Crystals of space group P2_1/m that contain palladium: Poisson's ratio, transverse speed of sound and lattice parameter a

This table presents the Poisson's ratio, transverse speed of sound and lattice parameter a of 10 crystals of space group P2_1/m that contain palladium. The values were computed with MACE-MPA-0 using MACE.

```
crystal  Poisson's ratio  transverse speed of sound (km/s)  a (Å)
Co5AgPd            0.302                               2.8  4.569
Co2NiPd            0.307                               2.9  5.233
Co2PdPt            0.323                               2.6  5.377
PdPtSi2            0.323                               2.6  5.548
Pd2SiGe            0.324                               2.4  5.688
NiPdGe2            0.335                               2.2  5.529
ZrHfPdP            0.347                               2.3  5.387
MnZnPd4            0.350                               2.1  5.462
FeCo2Pd            0.371                               2.2  5.359
Cu2PdSn            0.377                               1.8  4.755
```

The lattice parameter a and the transverse speed of sound show no evident connection across these crystals. The extremes of the lattice parameter a in this set are Pd2SiGe, at 5.688 Å, and Co5AgPd, at 4.569 Å, the former being the largest and the latter the smallest.